Using PET-OMAD-S in UPET 0.3.1, we computed the density and mean nearest-neighbour distance of 6 crystals of space group Pnma that contain bromine. The table summarizes these results. The mean atomic mass column requires no calculation. The formula alone determines it.

```
crystal,density (g/cm³),mean atomic mass (u),mean nearest-neighbour distance (Å)
PbHBrO,6.804,76,1.7732
CsSrBr3,3.876,92,3.1152
PbBr2,6.776,122,2.9761
CsPbBr3,5.260,116,3.0881
TlPbBr3,6.729,130,3.0665
MgInBr3,4.543,76,2.7455
```

Among these crystals, the mean nearest-neighbour distance is largest for CsSrBr3 (3.1152 Å). It is smallest for PbHBrO (1.7732 Å). In most cases, the crystals with a larger mean nearest-neighbour distance have a lower density. The trend does not hold for TlPbBr3 and MgInBr3. TlPbBr3 has a mean nearest-neighbour distance of 3.0665 Å, which is larger than the 2.7455 Å of MgInBr3. Its density of 6.729 g/cm³ is still higher than the 4.543 g/cm³ of MgInBr3. CsSrBr3 and CsPbBr3 have nearly the same mean nearest-neighbour distance, at 3.1152 Å and 3.0881 Å. Their densities differ clearly, at 3.876 g/cm³ and 5.260 g/cm³.